### Calculated formation energy and minimum direct gap for crystals of three elements

GPAW calculations at the PBE level provide the formation energy and minimum direct gap listed here for 14 crystals of three elements.

```
crystal	formation energy (eV/atom)	minimum direct gap (eV)
KAlF4 (I-4m2)	-3.22	6.428
Lu2Si2O7 (C2/m)	-3.13	4.662
HfTi3O8 (Cmmm)	-3.09	2.077
ScInO3 (R32)	-2.51	3.053
Ca2AsF (R-3m)	-1.95	0.829
GeSnO4 (P2_12_12)	-1.55	1.050
NaBiO2 (C2/c)	-1.36	1.167
Mg2AsCl (P3m1)	-1.03	1.276
ScInSe3 (R-3c)	-1.00	1.072
Ag2SO4 (Fddd)	-0.82	1.442
NaAgTe (P4/nmm)	-0.55	0.411
NaCu7O4 (C2/m)	-0.50	0.781
Sn5Se2S3 (Imm2)	-0.41	0.381
AgBS2 (R3m)	0.04	0.572
```

Of all entries, AgBS2 has the highest formation energy, at 0.04 eV/atom, and KAlF4 the lowest, at -3.22 eV/atom. Where the minimum direct gap is larger, the formation energy tends to be lower. Against the tendency, Ag2SO4 has a larger minimum direct gap than Ca2AsF (1.442 eV against 0.829 eV) and still a formation energy that is higher, -0.82 eV/atom against -1.95 eV/atom.